### Calculated density and volume per atom of crystals that contain germanium

Using UPET with PET-OMAD-S, the density and volume per atom were calculated for 10 crystals that contain germanium, and the results are gathered in the table. The mean atomic mass is included for reference. It follows from the formula and is not an outcome of the calculations.

```json
[
  {"crystal": "Ge5C7", "structure": "Cm", "density (g/cm³)": 5.0, "mean atomic mass (u)": 37.3, "volume per atom (Å³)": 12.33},
  {"crystal": "NiIrSiGe", "structure": "Pmc2_1", "density (g/cm³)": 10.7, "mean atomic mass (u)": 87.9, "volume per atom (Å³)": 13.65},
  {"crystal": "ZrPtGe", "structure": "half-Heusler", "density (g/cm³)": 10.3, "mean atomic mass (u)": 119.6, "volume per atom (Å³)": 19.22},
  {"crystal": "SiGe9", "structure": "I-4m2", "density (g/cm³)": 5.0, "mean atomic mass (u)": 68.2, "volume per atom (Å³)": 22.46},
  {"crystal": "SiGe6Sn", "structure": "Cm", "density (g/cm³)": 5.1, "mean atomic mass (u)": 72.8, "volume per atom (Å³)": 23.80},
  {"crystal": "Ge3SnTe2Se2", "structure": "C2/m", "density (g/cm³)": 6.3, "mean atomic mass (u)": 93.7, "volume per atom (Å³)": 24.76},
  {"crystal": "Si3Ge2Sn3", "structure": "R3m", "density (g/cm³)": 4.7, "mean atomic mass (u)": 73.2, "volume per atom (Å³)": 25.85},
  {"crystal": "HfGeTe4", "structure": "Cmc2_1", "density (g/cm³)": 7.4, "mean atomic mass (u)": 126.9, "volume per atom (Å³)": 28.33},
  {"crystal": "GeSn3", "structure": "Cc", "density (g/cm³)": 6.2, "mean atomic mass (u)": 107.2, "volume per atom (Å³)": 28.49},
  {"crystal": "GePb3Te4", "structure": "R3m", "density (g/cm³)": 7.7, "mean atomic mass (u)": 150.6, "volume per atom (Å³)": 32.46}
]
```

Looking down the table, the crystals with a higher density mostly show a higher mean atomic mass as well. Not every crystal follows this pattern. Compare NiIrSiGe and HfGeTe4, whose density values are 10.7 g/cm³ and 7.4 g/cm³, respectively. Although the density of NiIrSiGe is higher, its mean atomic mass (87.9 u) is lower than that of HfGeTe4 (126.9 u). Density is mean atomic mass divided by volume per atom, so HfGeTe4 can be less dense than NiIrSiGe despite its heavier atoms. Those atoms simply take up more room, at 28.33 Å³ per atom compared with 13.65 Å³.